Calculated values of electron affinity, band gap and ionisation energy are given for 8 sheets that contain zirconium. All calculations were carried out in GPAW at the PBE level. These calculations were performed on structures that had already been relaxed at the PBE+D3(BJ) level.

```
crystal                            form  electron affinity (eV)  band gap (eV)  ionisation energy (eV)
ZrHfSe2S2                      2 layers                    5.17            0.5                     5.7
ZrHf3Se4S4                 single layer                    5.13            0.6                     5.7
ZrHf3Se8                       2 layers                    5.10            0.3                     5.4
ZrS2        parallel, S over a deeper S                    5.45            0.9                     6.3
ZrSeS                      single layer                    5.22            0.5                     5.7
ZrHfS4                     single layer                    5.27            1.1                     6.4
ZrHf2S6                    single layer                    5.20            1.2                     6.4
ZrSe2                      single layer                    5.53            0.7                     6.2
```

Among the listed crystals, the band gap of ZrHf2S6 is largest and that of ZrHf3Se8 is smallest, with 1.2 eV and 0.3 eV respectively. A tendency is seen for the ionisation energy to be higher where the band gap is larger. The 5 crystals that contain selenium have a mean band gap of 0.5 eV, the remaining ones a mean of 1.1 eV.